### Computed band gaps of crystals that contain lithium

The table lists the band gaps of 8 crystals that contain lithium, calculated with PBEsol in GPAW 26.7.0. A relaxation with PBE provides the crystal structures used here. The mean atomic mass is not a result of the calculations but follows from the formula.

| crystal | band gap (eV) | mean atomic mass (u) |
|---|---|---|
| LiCdAs (half-Heusler) | 0.00 | 64.8 |
| Na2LiBi3S6 (P2/m) | 0.00 | 72.7 |
| NaLiTaO2 (P3m1) | 0.00 | 48.6 |
| Li2In3Sn2Pb (Pmmm) | 0.00 | 100.4 |
| Li2NbSbS6 (R3) | 0.15 | 42.1 |
| Li3InO2 (R-3m) | 0.82 | 27.9 |
| KLi6BiO6 (R-3m) | 1.52 | 27.6 |
| NaLiCl2O8 (Amm2) | 5.43 | 19.1 |

The mean atomic mass and the band gap largely move in opposite directions. We split the table: the 4 crystals that contain oxygen average 1.94 eV in band gap, the others 0.04 eV.

We cannot tell from such calculations whether each of these crystals can be made, and some exist only on paper.